Calculated values of formation energy, maximum atomic spin moment and volume per atom for crystals that contain oxygen

The formation energy, maximum atomic spin moment and volume per atom shown in the table for 7 crystals that contain oxygen are not measured but computed, using PBE+U as implemented in VASP 6.6.1. Unlike the other columns, the mean atomic mass is not computed from the calculations. It is fixed by the formula alone.

```
crystal              formation energy (eV/atom)  max. spin moment of an atom (μB)  mean atomic mass (u)  volume per atom (Å³)
K2Zn2CoO4 (C2/c)                         -1.599                               2.6                  36.9                 15.25
LiCrAs2O7 (C2)                           -1.974                               2.9                  29.2                 11.99
Mn3WO6 (P-1)                             -2.144                               4.6                  44.5                 12.52
CrTlOF3 (P2_1)                           -2.344                               2.4                  54.9                 15.42
Na4Cr3NiO8 (P2/m)                        -2.041                               3.0                  27.2                 10.66
Cr9CuAg2O16 (P-4m2)                      -1.929                               3.1                  35.8                 11.43
MnTl5O4 (Pmn2_1)                         -1.023                               3.8                 114.1                 26.15
```

- A general trend links the two properties, in that a larger volume per atom usually comes with a higher mean atomic mass.
- A counterexample is provided by K2Zn2CoO4, whose volume per atom of 15.25 Å³ is larger than the 12.52 Å³ of Mn3WO6, while its mean atomic mass (36.9 u) is nevertheless lower than the 44.5 u of Mn3WO6.
- If we separate out the 4 crystals that contain chromium, their mean volume per atom is 12.38 Å³, while the others average 17.97 Å³.